### Computed volume per atom and density of crystals that contain antimony

The values of volume per atom and density below were calculated, not measured. They cover 14 crystals that contain antimony and were obtained with r2SCAN+D3(BJ) in the unnamed code. The mean atomic mass is not a result of the calculations. It follows from the formula.

\begin{tabular}{lrrrr}
\hline
crystal & structure & volume per atom (Å³) & mean atomic mass (u) & density (g/cm³) \\
\hline
Mg2BiSb3O12 & Cmm2 & 11.5 & 45.27 & 6.554 \\
Li9Bi2Sb & Immm & 17.6 & 50.18 & 4.726 \\
GaBSbN & P-6m2 & 19.0 & 54.08 & 4.735 \\
NbSbS4 & I-4 & 28.1 & 57.15 & 3.381 \\
Ga3Sb2P & Imm2 & 25.3 & 80.61 & 5.296 \\
AlInSbAs & P3m1 & 28.5 & 84.62 & 4.937 \\
GaAlSb2 & P-4m2 & 28.7 & 85.06 & 4.917 \\
In3SbAsP & Pmm2 & 29.1 & 95.35 & 5.432 \\
GeSbTe3 & R-3 & 32.7 & 115.44 & 5.860 \\
SbAsTe3 & C2/m & 30.7 & 115.90 & 6.275 \\
GaHgSbTe & R3m & 31.4 & 129.92 & 6.879 \\
BiSb3Te6 & Pm & 33.4 & 133.99 & 6.669 \\
SrOs4Sb12 & Im-3 & 23.9 & 135.86 & 9.425 \\
Bi2Sb4Te9 & Cm & 33.5 & 136.89 & 6.784 \\
\hline
\end{tabular}

For the volume per atom, Mg2BiSb3O12 marks the low end of the table and Bi2Sb4Te9 the high end. The mean atomic mass and the volume per atom tend to rise together.

The tendency does not hold for SrOs4Sb12 and In3SbAsP. SrOs4Sb12 has a higher mean atomic mass (135.86 u vs. 95.35 u). Its volume per atom is nonetheless smaller (23.9 Å³ vs. 29.1 Å³). Averaged over the 5 crystals that contain tellurium, the volume per atom is 32.3 Å³. The remaining crystals give 23.5 Å³. BiSb3Te6 and SrOs4Sb12 have nearly the same mean atomic mass, 133.99 u and 135.86 u. Their volume per atom differs clearly: 33.4 Å³ against 23.9 Å³. Some of these crystals exist only on paper. Calculations like these cannot show which of them can be made.